### Notes on crystals of space group P-6: density and volume per atom

This table lists the density and volume per atom of 13 crystals of space group P-6. All values were calculated with PBE in VASP.

| crystal | density (g/cm³) | volume per atom (Å³) |
|---|---|---|
| Sc2I3Br3 | 3.1 | 47.9 |
| CaHgPbSe3 | 5.2 | 36.6 |
| LaYBr3Cl3 | 4.2 | 28.1 |
| LaY3Cl12 | 3.4 | 25.4 |
| Ca3Ag3SbP2 | 5.3 | 21.9 |
| Pt6SiSn2 | 15.4 | 17.2 |
| Hf3Ge3N8 | 6.9 | 14.9 |
| ZrMoO2 | 7.5 | 12.1 |
| ZrWO2 | 10.5 | 12.1 |
| TaVC2 | 9.7 | 11.0 |
| ZrTi5O6 | 5.4 | 11.0 |
| NbAlWN3 | 8.8 | 10.9 |
| TaCrC2 | 10.0 | 10.6 |

Of all crystals here, Pt6SiSn2 has the highest density: 15.4 g/cm³. Sc2I3Br3 has the lowest density: 3.1 g/cm³. Compare the volume per atom with the density. On the whole, a larger volume per atom comes with a lower density. The tendency does not always hold. For Pt6SiSn2 the volume per atom is 17.2 Å³, for ZrTi5O6 it is 11.0 Å³. The density of Pt6SiSn2 is 15.4 g/cm³, which is higher than the 5.4 g/cm³ of ZrTi5O6. For Pt6SiSn2, each atom takes up more space than in ZrTi5O6. Still, Pt6SiSn2 comes out denser. This is because its mean atomic mass, 159.6 u, is higher than the 35.5 u of ZrTi5O6. Density is mean atomic mass over volume per atom, so this settles it. Also look at ZrWO2 and NbAlWN3. With 12.1 Å³, ZrWO2 has a larger volume per atom than NbAlWN3, which has 10.9 Å³. The density does not follow. It is 10.5 g/cm³ for ZrWO2 and 8.8 g/cm³ for NbAlWN3. So the density of ZrWO2 is higher. The atoms of ZrWO2 are heavier on average than those of NbAlWN3: 76.8 u against 57.6 u. That is enough to make ZrWO2 the denser crystal, even with its larger volume per atom. Density is just mean atomic mass divided by volume per atom. One known trend: PBE gives slightly larger volumes than measured. The densities it gives are then slightly too low.